## Computed elastic constant C44, elastic constant C12, elastic constant C11 and volume per atom of crystals that contain zinc

This memo covers 20 crystals that contain zinc. For each, elastic constant C44, elastic constant C12, elastic constant C11 and volume per atom were calculated with PET-OMat-S+D3(BJ), using UPET 0.3.1. These calculations do not show whether all of these crystals can be made. Some exist only on paper.

| crystal | structure | C44 (GPa) | C12 (GPa) | C11 (GPa) | volume per atom (Å³) |
|---|---|---|---|---|---|
| LiZnN | half-Heusler | 75.9 | 45.26 | 286.1 | 9.521 |
| ZnO | zinc blende | 61.1 | 122.01 | 161.4 | 12.126 |
| ZnO | wurtzite | 40.7 | 111.11 | 194.8 | 12.133 |
| Zn3CdO4 | P-4m2 | 41.6 | 73.67 | 181.4 | 13.131 |
| Zn2BeS3 | P3m1 | 33.1 | 52.90 | 137.7 | 17.590 |
| Zn2BeSeS2 | P3m1 | 33.0 | 48.97 | 125.5 | 18.616 |
| Zn6TeS5 | P31m | 23.7 | 53.93 | 110.6 | 20.763 |
| MgZn3Be2Se6 | P31m | 26.2 | 50.57 | 106.6 | 20.979 |
| Zn3CdCl8 | R-3m | 4.9 | 27.33 | 68.8 | 22.300 |
| MgZn2CdSe4 | P3m1 | 16.2 | 43.60 | 80.6 | 24.934 |
| MgZn3Hg2Se6 | P31m | 16.8 | 41.92 | 76.3 | 25.328 |
| ZnCdSe2 | P3m1 | 16.1 | 42.82 | 77.2 | 25.599 |
| Zn2Hg2TeSe2S | P3m1 | 15.2 | 41.40 | 68.6 | 26.312 |
| Zn4Te3Se | P-43m | 30.1 | 42.12 | 67.2 | 26.787 |
| Zn2HgTe2Se | I-4m2 | 27.6 | 24.94 | 80.6 | 28.394 |
| ZnCdTe2 | P3m1 | 12.8 | 34.61 | 62.4 | 31.387 |
| Cs2ZnPbBr6 | I4/m | 5.8 | 16.32 | 33.3 | 34.797 |
| Cs2SrZnBr6 | I4/m | 6.4 | 14.77 | 32.7 | 34.939 |
| CsZnSb | P-6m2 | 10.8 | 19.03 | 71.5 | 35.806 |
| ZnHgI4 | P-4m2 | 8.3 | 3.18 | 37.2 | 37.800 |

The volume per atom ranges from 9.521 Å³ for LiZnN to 37.800 Å³ for ZnHgI4. In most cases, a larger volume per atom goes with a lower elastic constant C11. The trend fails for Zn2HgTe2Se and Zn3CdCl8. Of the two, Zn2HgTe2Se has the larger volume per atom, at 28.394 Å³ against 22.300 Å³. Yet its elastic constant C11 of 80.6 GPa is higher than the 68.8 GPa of Zn3CdCl8. Mean volume per atom: 12.463 Å³ for the 3 crystals that contain oxygen, 25.991 Å³ for the rest.